## Calculated maximum shift of a host atom and defect formation energy of point defects in crystals that contain aluminium

Listed below are 12 point defects in crystals that contain aluminium with their maximum shift of a host atom and defect formation energy. All values were calculated with SevenNet-l3i5 in SevenNet.

```
crystal    crystal structure                                                                                      defect  max. shift of a host atom (Å)  defect formation energy (eV)
AlGaIn2N4                I-4                                                         Al-on-Ga antisite, cell of 32 atoms                           0.06                         -1.82
Li3Al2Pd3               Pmm2                                           Li-on-Al antisite (site 2 of 2), cell of 32 atoms                           0.18                          0.44
ScAlIn2O4              P-3m1                                                         Al-on-Sc antisite, cell of 32 atoms                           0.14                          1.15
Al3Ga4As7                R3m                                                  Ga vacancy (site 3 of 4), cell of 55 atoms                           0.30                          2.06
Al2O3                   C2/m                                                   O vacancy (site 1 of 3), cell of 29 atoms                           0.32                          2.12
Sc4AlN5                 R-3m                                           Al-on-Sc antisite (site 1 of 2), cell of 40 atoms                           0.07                          2.13
Al4AsP3                  R3m                                            Al-on-P antisite (site 2 of 3), cell of 32 atoms                           0.20                          3.31
NbAlO4                  Cmmm  O vacancy (next to 1 Al and 2 Nb), +2% biaxial strain in the (001) plane, cell of 23 atoms                           0.31                          4.32
InAlN2                Pmn2_1                                                           In interstitial, cell of 33 atoms                           1.32                          6.67
MgZnAl4O8              F-43m                                         O vacancy (next to 3 Al and 1 Mg), cell of 27 atoms                           0.33                          7.54
AlGaO3                  C2/m                                                                Ga vacancy, cell of 29 atoms                           0.45                          9.44
Sr2TaAlO6              Fm-3m                                                         Sr-on-Ta antisite, cell of 40 atoms                           0.46                         10.21
```

- A tendency can be seen for the defect formation energy to be higher where the maximum shift of a host atom is larger.
- Against this tendency, the Li-on-Al antisite in Li3Al2Pd3 has a larger maximum shift of a host atom than the Al-on-Sc antisite in Sc4AlN5 (0.18 Å against 0.07 Å) and still a lower defect formation energy (0.44 eV against 2.13 eV).
- The maximum shift of a host atom ranges from 0.06 Å for the Al-on-Ga antisite in AlGaIn2N4 to 1.32 Å for the In interstitial in InAlN2.

Neutral defects were assumed throughout, with energies referred to exchange of atoms with the pure elements.